Listed here are elastic constant C44 and bulk modulus for 14 crystals that contain oxygen. The values were obtained from calculations with PBEsol in the unnamed code.

\begin{tabular}{lrrr}
\hline
crystal & structure & C44 (GPa) & bulk modulus (GPa) \\
\hline
Sr2ZrTiO6 & P4/mmm & 89.85 & 174.0 \\
Cu2GeSnO6 & R3 & 52.60 & 193.6 \\
CaZrAl2O6 & P4/mmm & 138.79 & 208.0 \\
Sr5Ta2Nb2O15 & P-3m1 & 31.30 & 131.8 \\
MgZnO2 & P3m1 & 43.19 & 130.9 \\
Sc2O3 & R-3 & 68.30 & 150.2 \\
MgCr2O4 & spinel & 96.26 & 185.8 \\
SiO2 & rutile & 238.94 & 291.4 \\
NaHf2BiO6 & R3 & 71.26 & 122.7 \\
SrZrAl2O6 & P4/mmm & 148.54 & 205.3 \\
BaNaZr2O6 & P4/mmm & 60.40 & 151.4 \\
MgZrAl2O6 & P4/mmm & 99.14 & 209.8 \\
LiNbO3 & R-3c & 101.20 & 152.3 \\
Sr2Ti2O5 & P4/mmm & 67.95 & 142.4 \\
\hline
\end{tabular}

Where the bulk modulus is higher, the elastic constant C44 is usually higher too. Not all crystals follow this pattern. For Cu2GeSnO6, the bulk modulus is 193.6 GPa and thus higher than the 122.7 GPa of NaHf2BiO6, while the elastic constant C44 of Cu2GeSnO6 (52.60 GPa) is lower than that of NaHf2BiO6 (71.26 GPa). The elastic constant C44 is highest for SiO2 and lowest for Sr5Ta2Nb2O15, with values of 238.94 GPa and 31.30 GPa respectively. It is not shown by these calculations whether all of the crystals can be made. Some are known only on paper.